## Table of electron affinity, ionisation energy and band gap: films that contain germanium

The table gives electron affinity, ionisation energy and band gap for 14 films that contain germanium, calculated with LDA in GPAW.

| crystal | crystal structure | film | electron affinity (eV) | ionisation energy (eV) | band gap (eV) |
|---|---|---|---|---|---|
| MgGeO3(11-20) | R-3 | 7.4 Å | 4.634 | 7.3 | 2.71 |
| Cs2GeCl6(111) | – | 11 Å, Cs at the surface | 4.617 | 6.7 | 2.08 |
| Ge3Se2O4(101) | – | 7 Å, Se at the surface | 4.823 | 5.4 | 0.63 |
| Ge2SnTe2Se(11-20) | P3m1 | 6.2 Å | 4.481 | 4.8 | 0.30 |
| GeO2(100) | rutile | 8.8 Å | 6.437 | 8.7 | 2.29 |
| SiGeN2O(010) | Cc | 11.2 Å | 4.426 | 6.9 | 2.44 |
| SiGe(110) | zinc blende | 7.8 Å, H-capped | 3.552 | 4.7 | 1.13 |
| GeSnS2(010) | Cm | 5.8 Å | 4.238 | 4.5 | 0.23 |
| Si2Ge3Sn(11-20) | P3m1 | 8.0 Å, H-capped | 3.336 | 4.5 | 1.18 |
| SiGe3(11-20) | R3m | 11.8 Å, H-capped | 3.661 | 4.5 | 0.82 |
| Si2GeSn(100) | Pmma | 6.0 Å, H-capped | 3.948 | 4.6 | 0.66 |
| Si3Ge(100) | C2/m | 18.9 Å, H-capped | 4.040 | 4.7 | 0.66 |
| SiGeSn2(11-20) | R3m | 6.3 Å, H-capped | 3.824 | 4.8 | 1.03 |
| Ga2GeTe(11-20) | R3m | 8.3 Å | 4.337 | 4.8 | 0.51 |

Among the crystals, the 4 that contain oxygen average 7.1 eV in ionisation energy. The others average 4.9 eV. The tendency is for the electron affinity to be larger in crystals whose ionisation energy is higher. One exception: SiGe(110) has a higher ionisation energy than GeSnS2(010), 4.7 eV against 4.5 eV, but a smaller electron affinity, 3.552 eV against 4.238 eV.